**Results for crystals of three elements: calculated volume per atom and density**

Listed below are the volume per atom and density of 14 crystals of three elements, as obtained from calculations at the PBEsol level with Quantum ESPRESSO 7.5. The mean atomic mass requires no calculation of the kind reported here, since it is fixed by the chemical formula.

| crystal | structure | mean atomic mass (u) | volume per atom (Å³) | density (g/cm³) |
|---|---|---|---|---|
| InAu4Sn | R3 | 170 | 19.395 | 14.575 |
| GePb5C2 | R3m | 142 | 24.719 | 9.511 |
| AlInBi2 | P3m1 | 140 | 34.883 | 6.662 |
| YScSb2 | P4/mmm | 94 | 26.640 | 5.881 |
| Cd6As3P | R-3m | 93 | 24.958 | 6.189 |
| VWGe4 | Pmc2_1 | 88 | 15.209 | 9.559 |
| Ga3SbN2 | P3m1 | 60 | 16.015 | 6.203 |
| Mo2P2O | R-3m | 54 | 17.657 | 5.076 |
| K2TaCl6 | Fm-3m | 52 | 25.996 | 3.349 |
| WSeO6 | P4/mmm | 45 | 13.039 | 5.712 |
| AlInO2 | P6_3/mmc | 43 | 11.703 | 6.165 |
| InBN2 | R3m | 38 | 10.362 | 6.156 |
| Fe2PS5 | Imma | 38 | 16.957 | 3.709 |
| CaCoO2 | P4/mmm | 33 | 11.147 | 4.879 |

Crystals with a higher density tend to have a higher mean atomic mass as well, although the trend is not without exceptions. An exception is InBN2. Its density (6.156 g/cm³) is higher than that of K2TaCl6 (3.349 g/cm³), yet its mean atomic mass, 38 u, is lower than the 52 u of K2TaCl6. The heavier atoms of K2TaCl6 are offset by the volume they occupy, 25.996 Å³ per atom against 10.362 Å³ for InBN2. For this reason K2TaCl6 is the less dense crystal. A comparison of Cd6As3P and InBN2 shows that a nearly equal density (6.189 g/cm³, 6.156 g/cm³) can go with a clearly different mean atomic mass (93 u, 38 u). Among the crystals in the table, InAu4Sn has the highest density, at 14.575 g/cm³, and K2TaCl6 has the lowest density, at 3.349 g/cm³.